Computed densities of states near the Fermi level in crystals that contain oxygen

For this exercise I calculated the densities of states near the Fermi level of 16 crystals that contain oxygen with LDA+U, running GPAW, and collected the results in the table below. For the structures themselves I relied on a prior relaxation with PBE. The mean atomic mass column is taken from the formula, not from the calculations.

<table>
<tr><th>crystal</th><th>structure</th><th>DOS within 0.2 eV of the Fermi level (states/eV per atom)</th><th>mean atomic mass (u)</th></tr>
<tr><td>LaTiAl2O6</td><td>P3m1</td><td>0.22</td><td>34</td></tr>
<tr><td>Sr2VAlO6</td><td>P4/mmm</td><td>0.09</td><td>35</td></tr>
<tr><td>NaNb2FeO6</td><td>P4/mmm</td><td>0.32</td><td>36</td></tr>
<tr><td>Sr2VGaO6</td><td>P4/mmm</td><td>0.08</td><td>39</td></tr>
<tr><td>LaTiFe2O6</td><td>P3m1</td><td>0.21</td><td>39</td></tr>
<tr><td>Mn2SbAsO6</td><td>R3m</td><td>0.13</td><td>40</td></tr>
<tr><td>GaCuO2</td><td>R3m</td><td>0.31</td><td>41</td></tr>
<tr><td>ZnCuSO</td><td>Pmmm</td><td>0.42</td><td>44</td></tr>
<tr><td>FeRuSb2O6</td><td>R3</td><td>0.49</td><td>50</td></tr>
<tr><td>Sr2LuVO6</td><td>P4/mmm</td><td>0.17</td><td>50</td></tr>
<tr><td>LaCoSO2</td><td>Pmm2</td><td>0.27</td><td>52</td></tr>
<tr><td>LaCoSeO2</td><td>Pmm2</td><td>0.40</td><td>62</td></tr>
<tr><td>MgPtO2</td><td>R-3m</td><td>1.23</td><td>63</td></tr>
<tr><td>RuBiO3</td><td>R3m</td><td>0.68</td><td>72</td></tr>
<tr><td>CuPt2O3</td><td>I4/mmm</td><td>0.55</td><td>84</td></tr>
<tr><td>BaCr2Bi2O</td><td>P4/mmm</td><td>0.38</td><td>113</td></tr>
</table>

Of all entries, MgPtO2 has the highest density of states near the Fermi level, at 1.23 states/eV per atom, and Sr2VGaO6 the lowest, at 0.08 states/eV per atom. I see a tendency for density of states near the Fermi level and mean atomic mass to go up together, with some exceptions. Not every pair fits. The mean atomic mass of NaNb2FeO6 is lower than that of Sr2LuVO6 (36 u against 50 u), although the density of states near the Fermi level of NaNb2FeO6 is higher (0.32 states/eV per atom against 0.17 states/eV per atom). A mean density of states near the Fermi level of 0.11 states/eV per atom holds for the 3 crystals that contain strontium, and one of 0.43 states/eV per atom for all others. These results do not show that every crystal here can be made, and a few exist only on paper.